Point defects in crystals that contain titanium: density of states near the Fermi level, change in volume per atom and maximum atomic spin moment

The table lists the density of states near the Fermi level, change in volume per atom and maximum atomic spin moment of 9 point defects in crystals that contain titanium, calculated with r2SCAN in the unnamed code.

```
crystal,crystal structure,defect,DOS within 0.4 eV of the Fermi level (states/eV per atom),change in volume (%),max. spin moment of an atom (μB)
Ba2TiRuO6,Fm-3m,"Zr-doped, cell of 40 atoms",0.2,2.1,1.1
TiRu,CsCl type,12.5% Mn,0.4,-0.5,3.9
TiS,WC type,"Mn-doped, cell of 36 atoms",0.3,0.5,3.8
Ti4NiRu5,P4/mmm,20% Fe,0.5,-1.1,2.8
HfTi2VO8,Cmm2,"Bi-doped, cell of 24 atoms",0.1,10.6,0.7
TiAlCu2,Heusler,12.5% V,0.4,-0.3,2.1
TiTaO4,I4_1md,"Pb-doped, cell of 36 atoms",0.2,3.6,0.6
TiPt3,Cu3Au type,"Mo-doped, cell of 32 atoms",0.6,0.4,1.7
ZrTiF6,Fm-3m,"Sc-doped, cell of 32 atoms",0.3,-2.6,1.4
```

Crystals with a larger maximum atomic spin moment mostly have a higher density of states near the Fermi level as well. Mn-doped TiS and Mo-doped TiPt3 go the other way. Mn-doped TiS has the larger maximum atomic spin moment, 3.8 μB against 1.7 μB, and still its density of states near the Fermi level is lower, 0.3 states/eV per atom against 0.6 states/eV per atom. Splitting the table, the 3 crystals that contain oxygen give a mean maximum atomic spin moment of 0.8 μB, the remaining ones 2.6 μB. At 3.9 μB, the maximum atomic spin moment of TiRu with 12.5% Mn is the largest in the set. Pb-doped TiTaO4 has the smallest, 0.6 μB.